## Calculated mean nearest-neighbour distance and work function of films that contain potassium

For each of the 8 films that contain potassium below, the mean nearest-neighbour distance and work function were calculated with PBEsol, using GPAW.

| crystal | crystal structure | film | mean nearest-neighbour distance (Å) | work function (eV) |
|---|---|---|---|---|
| KHg2(110) | – | 11 Å, Hg at the surface | 3.158 | 2.8 |
| KNa2Bi(10-10) | – | 9 Å, K at the surface | 3.067 | 2.2 |
| K5Zn2Hg8(110) | – | 11 Å, Zn at the surface | 3.030 | 2.8 |
| KZnBi(100) | P4/nmm | 11.8 Å | 2.989 | 3.1 |
| KGa2In2(100) | I4/mmm | 4.6 Å | 2.813 | 3.3 |
| K3AuGe4(100) | Pmmn | 9.9 Å | 2.789 | 2.9 |
| K2Sn2TeC(11-20) | P3m1 | 3.8 Å | 2.720 | 3.0 |
| KCo2SbAs(100) | I4mm | 7.6 Å | 2.509 | 3.6 |

The work function is largest for KCo2SbAs(100), at 3.6 eV, and smallest for KNa2Bi(10-10), at 2.2 eV. There is a broad tendency for the work function to fall as the mean nearest-neighbour distance rises, with some exceptions. KZnBi(100) does not follow this pattern: its mean nearest-neighbour distance is larger than that of K3AuGe4(100) (2.989 Å against 2.789 Å), yet its work function is larger (3.1 eV against 2.9 eV). Comparing KGa2In2(100) with K2Sn2TeC(11-20) gives a further exception. Although the mean nearest-neighbour distance is larger for KGa2In2(100) (2.813 Å) than for K2Sn2TeC(11-20) (2.720 Å), the work function of KGa2In2(100) (3.3 eV) is larger than that of K2Sn2TeC(11-20) (3.0 eV).